Calculated band gaps, crystals of space group P2_1

Calculations with r2SCAN in VASP gave the band gaps of 13 crystals of space group P2_1, which are listed in the table. Relaxed structures were taken from prior PBE calculations. Unlike the other columns, the mean atomic mass came directly from the formula of each crystal.

```
crystal    band gap (eV)  mean atomic mass (u)
GaFe2P               0.0                  53.1
FePdSi2              0.0                  54.6
NiRuGe2              0.0                  76.3
InNiCuSb             0.0                  89.7
GePb3C2              0.0                 119.7
SiPbO4               1.4                  49.9
NaBiP2Se6            2.0                  76.8
RbBiP2Se6            2.2                  83.0
CsBiP2Se6            2.2                  87.8
HfTiO4               2.9                  48.4
CsSbH2O4             3.2                  40.1
TiSiO4               4.0                  23.3
SiCO4                7.0                  17.3
```

The 5 crystals that contain oxygen averaged 3.7 eV in band gap, while all other crystals averaged 0.8 eV. Where the band gap was larger, the mean atomic mass was mostly lower. CsBiP2Se6 and GaFe2P did not fit this. The band gap of CsBiP2Se6 was larger (2.2 eV against 0.0 eV), but its mean atomic mass, 87.8 u, was higher than the 53.1 u of GaFe2P.